The table lists 8 crystals that contain lead together with their mean nearest-neighbour distance and density of states near the Fermi level, calculated with PBEsol in VASP 6.6.1. Mean atomic masses are included for reference. They are fixed by the formula and are not calculated quantities.

| crystal | structure | mean atomic mass (u) | mean nearest-neighbour distance (Å) | DOS within 0.2 eV of the Fermi level (states/eV per atom) |
|---|---|---|---|---|
| V3Pb | P6_3/mmc | 90.0 | 2.5718 | 1.3 |
| Ti2PbC | P6_3/mmc | 78.7 | 2.3515 | 0.5 |
| Rh3Pb2Se2 | R-3m | 125.9 | 2.5498 | 0.5 |
| Si3Pb7 | R3m | 153.5 | 2.7535 | 0.4 |
| GePb | P3m1 | 139.9 | 2.8016 | 0.4 |
| HgPbTeSe | P4/mmm | 153.6 | 2.9511 | 0.3 |
| GePb3C2 | I-4m2 | 119.7 | 2.3953 | 0.2 |
| RuPb2BiO6 | Fm-3m | 82.0 | 2.1666 | 0.2 |

A relation between the density of states near the Fermi level and the mean atomic mass is not apparent from these data.